This table holds lattice parameter a, formation energy and lattice parameter b for 8 crystals of space group Pmm2 that contain antimony, all calculated in Quantum ESPRESSO at the LDA level.

```
crystal,a (Å),formation energy (eV/atom),b (Å)
In6Sb2As3P,4.3489,-0.136,4.35
Al6Sb2As3P,4.0776,-0.351,4.08
Ga3InSbP3,3.9728,-0.239,4.00
AlGa3SbP3,3.9278,-0.318,3.93
Ga3BSbP3,3.7191,-0.140,3.77
InAg2Sb,3.3738,0.108,5.07
Ag3Sb,3.1214,0.088,4.62
In3Sb,3.1016,0.039,5.35
```

Of all entries, InAg2Sb shows the highest formation energy (0.108 eV/atom) and Al6Sb2As3P the lowest (−0.351 eV/atom). The table shows a tendency for lattice parameter b to follow formation energy. Crystals with a higher formation energy mostly have a larger lattice parameter b.

Ga3BSbP3 and Al6Sb2As3P break the pattern. Formation energy: −0.140 eV/atom for Ga3BSbP3, −0.351 eV/atom for Al6Sb2As3P. Lattice parameter b: 3.77 Å for Ga3BSbP3, 4.08 Å for Al6Sb2As3P, so the lattice parameter b of Ga3BSbP3 is smaller. Averaged over the 5 crystals that contain phosphorus, formation energy is −0.237 eV/atom. Over the remaining crystals it is 0.078 eV/atom.